For 16 crystals of two elements, the elastic constant C33, bulk modulus, maximum zone-centre phonon frequency without LO shift and Fermi velocity were calculated with LDA using GPAW 26.7.0, and the results are collected in the following table.

| crystal | C33 (GPa) | bulk modulus (GPa) | max. phonon at Γ, no LO shift (cm⁻¹) | mean Fermi velocity (×10⁵ m/s) |
|---|---|---|---|---|
| NaGe2 (CdI2 type) | 36 | 37 | 261 | 5.153 |
| Hg2Pd (P4/mmm) | 173 | 102 | 192 | 7.842 |
| CoBi (NiAs type) | 222 | 137 | 239 | 4.482 |
| WAs (I4_1md) | 277 | 224 | 284 | 4.125 |
| MgB2 (P6/mmm) | 282 | 161 | 711 | 8.483 |
| CuIr (P4/mmm) | 289 | 279 | 259 | 3.561 |
| Ta3Nb (P4/mmm) | 297 | 210 | 197 | 5.263 |
| YB2 (P6/mmm) | 369 | 182 | 637 | 5.898 |
| VPd (P4/mmm) | 383 | 239 | 245 | 3.944 |
| LuB2 (P6/mmm) | 384 | 200 | 722 | 6.888 |
| ScB2 (P6/mmm) | 401 | 212 | 801 | 6.040 |
| NbMo3 (P4/mmm) | 478 | 266 | 276 | 7.338 |
| NbIr (P4/mmm) | 479 | 295 | 210 | 6.393 |
| NbW3 (P4/mmm) | 510 | 299 | 264 | 8.269 |
| TaB2 (P6/mmm) | 510 | 333 | 827 | 9.205 |
| MnFe2 (CdI2 type) | 695 | 342 | 302 | 3.072 |

As a rule, though not without exceptions, the crystals whose elastic constant C33 is higher are also those whose bulk modulus is higher. The comparison of YB2 with WAs runs against this pattern. Although YB2 has a higher elastic constant C33 (369 GPa versus 277 GPa), its bulk modulus of 182 GPa is lower than that of WAs (224 GPa). In this set, MnFe2 stands at the top in elastic constant C33, with 695 GPa, and NaGe2 at the bottom, with 36 GPa.